Crystals of space group P-4m2: isotopically pure lattice thermal conductivity at 300 K and maximum zone-centre phonon frequency without LO shift

This screening covers 8 crystals of space group P-4m2. For each crystal, the isotopically pure lattice thermal conductivity at 300 K and maximum zone-centre phonon frequency without LO shift were computed at the r2SCAN level using VASP.

```
crystal,"lattice thermal conductivity at 300 K, single isotopes (W/(m K))","max. phonon at Γ, no LO shift (cm⁻¹)"
Mg2SeS,22.3,333.41
GaAlAs2,45.0,374.77
Cd2TeSe,4.9,165.03
GaAlN2,157.6,708.71
Be4Te3Se,56.6,551.63
GaAlP2,54.7,439.74
Al5GaP6,52.9,491.20
Al5GaSb6,42.4,342.71
```

Of all crystals listed, GaAlN2 has the highest maximum zone-centre phonon frequency without LO shift (708.71 cm⁻¹). Cd2TeSe has the lowest maximum zone-centre phonon frequency without LO shift (165.03 cm⁻¹). The maximum zone-centre phonon frequency without LO shift generally increases with the isotopically pure lattice thermal conductivity at 300 K. This holds for most, though not necessarily all, of the crystals. An example against the trend is GaAlP2. Its isotopically pure lattice thermal conductivity at 300 K of 54.7 W/(m K) exceeds the 52.9 W/(m K) of Al5GaP6. Its maximum zone-centre phonon frequency without LO shift of 439.74 cm⁻¹ is nonetheless lower than that of Al5GaP6, which is 491.20 cm⁻¹. The series GaAlN2 708.71 cm⁻¹, GaAlP2 439.74 cm⁻¹, GaAlAs2 374.77 cm⁻¹ differs only in one element, taken from successive rows of one group. Each step down the group lowers the maximum zone-centre phonon frequency without LO shift.